**Table of ionisation energy and band gap for films with (110) faces**

Below, 12 films with (110) faces are listed together with their ionisation energy and band gap. All values were obtained from calculations with PBE+D3 in SIESTA. Relaxation of the crystal structures had been carried out with PBEsol before these calculations.

| crystal | crystal structure | film | ionisation energy (eV) | band gap (eV) |
|---|---|---|---|---|
| LuPO4(110) | I4_1/amd | 9.6 Å | 7.32 | 4.72 |
| CsSrCl3(110) | Cmcm | 12.4 Å | 6.46 | 4.98 |
| Cs2InAgF6(110) | Fm-3m | 6.4 Å | 6.07 | 2.71 |
| NaAgO(110) | I4/mmm | 13.2 Å | 3.81 | 1.51 |
| MgZnO2(110) | P4/mmm | 8.5 Å | 4.48 | 1.53 |
| Rb2Se3(110) | Cmc2_1 | 18.7 Å | 3.61 | 0.84 |
| Ag3IBr2(110) | I4/mmm | 5.8 Å | 5.48 | 1.71 |
| AlAs(110) | zinc blende | 14.1 Å | 5.22 | 0.84 |
| AlSb(110) | zinc blende | 10.9 Å | 4.67 | 0.49 |
| MgO(110) | rock salt | 11.9 Å | 4.35 | 2.19 |
| SiO2(110) | rutile | 11.9 Å | 7.97 | 3.76 |
| ZnSnSb2(110) | I-42d | 4.4 Å | 4.70 | 0.58 |

The largest band gap in the table is found for CsSrCl3(110) (4.98 eV), the smallest for AlSb(110) (0.49 eV). A larger band gap is in general accompanied by a higher ionisation energy. An exception is formed by MgO(110) and AlAs(110): MgO(110) has the larger band gap (2.19 eV against 0.84 eV), yet its ionisation energy is lower (4.35 eV against 5.22 eV).